This entry collects maximum shift of a host atom and defect formation energy for 10 point defects in crystals that contain bismuth. None of the values is measured: I calculated all of them in UPET with PET-MAD-S 1.6+D3(BJ).

```
crystal       crystal structure                                                                                          defect  max. shift of a host atom (Å)  defect formation energy (eV)
Bi2Sb2Te3Se3                R3m                                     Te-on-Bi antisite (next to 3 Se and 3 Te), cell of 30 atoms                          0.090                           1.3
BiSb3Te6                     Cm                                                      Sb vacancy (site 3 of 3), cell of 29 atoms                          0.186                           1.6
Bi3SbTe6                    R3m                                                               Te interstitial, cell of 31 atoms                          1.095                           1.5
BiSb3Te4Se2                 R3m                                                      Te vacancy (site 4 of 4), cell of 29 atoms                          0.345                           1.8
BiSbTe2Se                   R3m                                                     Te vacancy (next to 3 Bi), cell of 34 atoms                          0.278                           1.8
BiSb                        R3m                                                             Sb-on-Bi antisite, cell of 32 atoms                          0.075                           0.1
BiSb3Te5Se                  R3m                                                      Te vacancy (site 3 of 5), cell of 29 atoms                          0.232                           1.6
Bi4Se3                     R-3m  Bi vacancy (next to 3 Bi and 3 Se), +0.8% biaxial strain in the (0001) plane, cell of 27 atoms                          0.310                           1.5
BiSbSe3                     R3m    Sb-on-Se antisite (next to 3 Sb), −0.5% biaxial strain in the (0001) plane, cell of 35 atoms                          0.091                           0.8
BiSbTe2S                    R3m                                                             Sb-on-Bi antisite, cell of 35 atoms                          0.069                           0.3
```

On the whole, the defect formation energy is higher where the maximum shift of a host atom is larger. The Te interstitial in Bi3SbTe6 has a larger maximum shift of a host atom than the Te vacancy in BiSbTe2Se (1.095 Å against 0.278 Å), yet its defect formation energy is lower: 1.5 eV against 1.8 eV. Likewise, the Bi vacancy in Bi4Se3 runs against the tendency when set beside the Sb vacancy in BiSb3Te6: its maximum shift of a host atom is larger (0.310 Å against 0.186 Å), while its defect formation energy is lower (1.5 eV against 1.6 eV). I find the largest maximum shift of a host atom for the Te interstitial in Bi3SbTe6 and the smallest for the Sb-on-Bi antisite in BiSbTe2S, at 1.095 Å and 0.069 Å respectively. I treat the defects as neutral and take their energies for atoms exchanged with the pure elements.